# Formation energy, density and band gap of crystals that contain indium

What follows are calculated formation energy, density and band gap for 12 crystals that contain indium. I did the calculations in the unnamed plane-wave code at the r2SCAN+D3(BJ) level.

```
crystal             formation energy (eV/atom)  density (g/cm³)  band gap (eV)
Al3GaIn4S12 (R3)                       -0.9752            4.256           1.77
LiInAuSn (F-43m)                       -0.2013            9.094           0.00
InBPN (P-6m2)                           0.2962            4.077           0.42
Ga3In3TeSe5 (Cm)                       -0.6165            5.315           1.00
AlInSO2 (P1)                           -1.9681            4.231           1.88
InB5N6 (P3m1)                          -0.6372            3.301           0.00
InBiO3 (R3c)                           -1.5783            8.648           3.52
GaIn4N5 (R-3m)                         -0.0085            8.402           0.76
GaInS3 (R3c)                           -0.7707            4.685           0.93
Al2In2BiAs3 (Amm2)                     -0.3085            5.453           0.00
ZnGaIn3CdO8 (R3m)                      -1.7785            6.782           1.85
Al3GaIn4Se12 (R3)                      -0.7202            5.682           0.58
```

I see a general trend: a higher formation energy usually comes with a smaller band gap. One case that goes against this is GaIn4N5 and InB5N6: GaIn4N5 has the higher formation energy of the two (-0.0085 eV/atom against -0.6372 eV/atom), yet its band gap of 0.76 eV is larger than the 0.00 eV of InB5N6. If I take only the 3 crystals that contain oxygen, the band gap averages 2.42 eV. The others average 0.61 eV.